For 9 crystals that contain hafnium, I calculated band gaps with r2SCAN in VASP, and the table collects them. For the structures themselves, a prior relaxation with PBE was used. Mean atomic mass in the table comes from the formula, not from the calculations.

| crystal | structure | mean atomic mass (u) | band gap (eV) |
|---|---|---|---|
| HfWSe4 | Pc | 113 | 0.00 |
| Hf2NbMoN4 | P3m1 | 75 | 0.00 |
| Zr2Hf4C3N3 | Pm | 81 | 0.00 |
| Zr3HfNi7Ge6 | R-3m | 76 | 0.00 |
| Zr2HfTiS8 | P-4m2 | 55 | 0.60 |
| Hf2AlCuO6 | R3 | 54 | 2.03 |
| HfSnO4 | P2_1/c | 60 | 3.00 |
| HfTiGe2O8 | I-4m2 | 42 | 3.12 |
| KLaHf2O6 | Pmm2 | 63 | 4.10 |

Mean band gap: 3.06 eV for the 4 crystals that contain oxygen, 0.12 eV for all the others. Crystals with a higher mean atomic mass mostly have a smaller band gap, though not in every case. Not every crystal follows the trend. For KLaHf2O6 the mean atomic mass is 63 u, higher than the 54 u of Hf2AlCuO6, and still its band gap (4.10 eV) is larger than that of Hf2AlCuO6 (2.03 eV).